Here we turn to 8 crystals that contain cadmium. Their band gaps, as calculated with PBEsol+D3 in GPAW, are listed in the table that follows. The starting point for these calculations was a set of structures already relaxed with PBE. We should add that the mean atomic mass does not come from the calculations, since it is fixed by the chemical formula alone.

| crystal | mean atomic mass (u) | band gap (eV) |
|---|---|---|
| Cd2SeSO8 (Pm) | 38.65 | 2.10 |
| Al2GaInCd2O8 (Pm) | 42.24 | 0.81 |
| MgCd2SnO4 (Amm2) | 53.98 | 0.79 |
| Zn3CdTe2S2 (P-4m2) | 78.48 | 0.71 |
| CdHgPCl (Pmm2) | 94.86 | 0.84 |
| CdHgSeS (R3m) | 106.01 | 0.00 |
| InCd (CsCl type) | 113.61 | 0.00 |
| InCd (WC type) | 113.61 | 0.00 |

We can see a general tendency here: where the band gap is larger, the mean atomic mass is mostly lower. Looking closely, CdHgPCl and MgCd2SnO4 do not fit the pattern. The band gap is 0.84 eV for CdHgPCl and 0.79 eV for MgCd2SnO4, while the mean atomic mass is 94.86 u for CdHgPCl and 53.98 u for MgCd2SnO4, so the mean atomic mass of CdHgPCl is higher. Splitting the table into the 3 crystals that contain oxygen and those that do not, we find mean values of the band gap of 1.23 eV and 0.31 eV respectively.